## Table of minimum optical phonon frequency and density for crystals of space group I-4m2 that contain nitrogen

The table below lists the minimum optical phonon frequency and density of 10 crystals of space group I-4m2 that contain nitrogen, all calculated with PBE in VASP 6.6.1.

<table>
<tr><th>crystal</th><th>min. optical phonon at Γ (cm⁻¹)</th><th>density (g/cm³)</th></tr>
<tr><td>B3PN2</td><td>354</td><td>3.3</td></tr>
<tr><td>Sc2AlN3</td><td>175</td><td>3.3</td></tr>
<tr><td>Al2Ga3N5</td><td>135</td><td>4.9</td></tr>
<tr><td>Al3P2N</td><td>128</td><td>2.6</td></tr>
<tr><td>AlIn2N3</td><td>103</td><td>5.9</td></tr>
<tr><td>Ga3As2N</td><td>67</td><td>5.4</td></tr>
<tr><td>GaIn2As2N</td><td>52</td><td>5.7</td></tr>
<tr><td>In3As2N</td><td>40</td><td>5.8</td></tr>
<tr><td>Y2GaInN4</td><td>−205</td><td>6.5</td></tr>
<tr><td>Y2AlInN4</td><td>−283</td><td>6.0</td></tr>
</table>

- No crystal in the table exceeds the density of Y2GaInN4, at 6.5 g/cm³, and none falls below that of Al3P2N, at 2.6 g/cm³.
- Crystals with a higher density tend to have a lower minimum optical phonon frequency, though not in every case.
- Not every crystal fits. AlIn2N3 has a density of 5.9 g/cm³ and GaIn2As2N one of 5.7 g/cm³, so the density of AlIn2N3 is higher. Yet the minimum optical phonon frequency of AlIn2N3 is higher: 103 cm⁻¹ against 52 cm⁻¹.
- AlIn2N3 and Y2AlInN4 have nearly the same density, 5.9 g/cm³ and 6.0 g/cm³, but clearly different minimum optical phonon frequencies: 103 cm⁻¹ against −283 cm⁻¹.
- Among the 5 crystals that contain indium, the mean density is 6.0 g/cm³. The remaining crystals average 3.9 g/cm³.

Expect slightly low densities here, since PBE usually gives volumes a little larger than measured. Phonon frequencies below zero in the table are really imaginary ones, listed as negative numbers for convenience. Wherever they appear, the structure as given is not stable.